Here are the Poisson's ratio and volume per atom of 9 crystals that contain gallium, as obtained from PET-MAD-S 1.6 calculations with UPET.

```
crystal,Poisson's ratio,volume per atom (Å³)
Ga7As6P (R3),0.2369,22.42
Ga4SbAs2P (R3m),0.2372,23.60
AlGaSbAs (P3m1),0.2600,25.86
Ga2In2SbAs2P (Pm),0.2667,26.24
AlGa2InSb3P (P1),0.2707,28.17
AlGa2InSb4 (Ima2),0.2744,30.56
GaIn3P4 (Pm),0.2808,24.28
GaIn3Sb3N (Amm2),0.3182,27.77
Ga2InCu3Se3S3 (P31m),0.3459,21.34
```

I could not find a consistent link between the volume per atom and the Poisson's ratio in these data.